### Crystals of space group P4bm: band gap on the k-point mesh and maximum atomic spin moment

Using VASP at the r2SCAN level, we calculated the band gap on the k-point mesh and maximum atomic spin moment of 10 crystals of space group P4bm. The values are listed below. Each crystal structure was first relaxed with PBE+U, and the calculations were then performed on the relaxed structures. Gaps under 0.1 eV are given as zero. Unlike the other columns, the mean atomic mass was not calculated. It is fixed by the formula of each crystal.

```
crystal     mean atomic mass (u)  gap on the k-point mesh (eV)  max. spin moment of an atom (μB)
V2Tl2FeO8                  53.42                          0.77                              3.27
V2MnTl2O8                  53.35                          1.24                              2.53
Ba2CrSn2O8                 53.24                          0.11                              1.98
V3Tl2O8                    53.04                          1.29                              0.96
V3In2O8                    39.27                          1.31                              0.97
Sr2MnGe2O8                 38.73                          1.36                              2.66
Ca2MnGe2O8                 31.41                          1.78                              2.63
K2V3O8                     27.62                          1.25                              0.95
Na2MnP2O8                  22.37                          0.97                              2.53
Li2MnN2O8                  17.29                          0.33                              2.46
```

Knowing the maximum atomic spin moment of a crystal in this table tells us little about its mean atomic mass. The maximum atomic spin moment ranges from 0.95 μB for K2V3O8 to 3.27 μB for V2Tl2FeO8.